Maximum atomic spin moment, density of states near the Fermi level and degree of spin polarisation near the Fermi level of crystals that contain selenium

The table below lists the maximum atomic spin moment, density of states near the Fermi level and degree of spin polarisation near the Fermi level of 7 crystals that contain selenium, as calculated with PBE in SIESTA. The geometries were not optimised in this step, having previously been relaxed with rev-vdW-DF2.

| crystal | structure | max. spin moment of an atom (μB) | DOS within 0.2 eV of the Fermi level (states/eV per atom) | degree of spin polarisation (%) |
|---|---|---|---|---|
| VCrTe2Se2 | P-6m2 | 1.642 | 0.8 | 16.9 |
| MnFeSe2 | P-4m2 | 2.040 | 0.6 | 18.9 |
| VSnSe2S2 | P3m1 | 1.281 | 0.4 | 78.0 |
| ReSnSe2S2 | P3m1 | 0.793 | 0.4 | 58.0 |
| MnWSe2S2 | P3m1 | 1.520 | 0.4 | 61.4 |
| CrNiAs2Se6 | C2 | 2.464 | 0.3 | 12.8 |
| VWSe2S2 | P3m1 | 0.884 | 0.2 | 51.4 |

In general, the maximum atomic spin moment decreases as the degree of spin polarisation near the Fermi level increases, although the correspondence is not strict. VSnSe2S2 departs from this tendency. Its degree of spin polarisation near the Fermi level is higher than that of ReSnSe2S2 (78.0 % against 58.0 %), yet its maximum atomic spin moment is larger (1.281 μB against 0.793 μB). A similar exception is presented by MnWSe2S2 and VWSe2S2. Of the two, MnWSe2S2 has the higher degree of spin polarisation near the Fermi level (61.4 % and 51.4 %, respectively), while its maximum atomic spin moment of 1.520 μB is nonetheless larger than the value of 0.884 μB obtained for VWSe2S2. Of the crystals listed, CrNiAs2Se6 has the largest maximum atomic spin moment, at 2.464 μB, and ReSnSe2S2 the smallest maximum atomic spin moment, at 0.793 μB.